Computed elastic constant C44 and elastic constant C33 for crystals of space group P-6m2

The elastic constant C44 and elastic constant C33 of 9 crystals of space group P-6m2 were computed at the MACE-MPA-0 level with MACE. The table below gives the results. Calculations of this kind left open whether all these crystals can be made. Several of them are known only as computed structures.

| crystal | C44 (GPa) | C33 (GPa) |
|---|---|---|
| BaCdPt | 21.2 | 57.0 |
| KZn4SbO3 | 20.8 | 62.6 |
| InNiSn2 | 21.9 | 65.0 |
| Ge3Pb | 11.2 | 79.6 |
| NdGaGe | 55.3 | 127.7 |
| Ni7Si4 | 50.9 | 287.3 |
| AlGaMo4C2 | 94.3 | 292.0 |
| ScTaBO | 126.1 | 359.6 |
| HfTa8AlC6 | 62.8 | 419.1 |

Of all entries, ScTaBO gave the highest elastic constant C44 (126.1 GPa) and Ge3Pb the lowest (11.2 GPa). Crystals with a higher elastic constant C33 mostly had a higher elastic constant C44 as well. Ge3Pb (elastic constant C33 79.6 GPa, elastic constant C44 11.2 GPa) and BaCdPt (elastic constant C33 57.0 GPa, elastic constant C44 21.2 GPa) did not fit: the crystal with the higher elastic constant C33 had the lower elastic constant C44.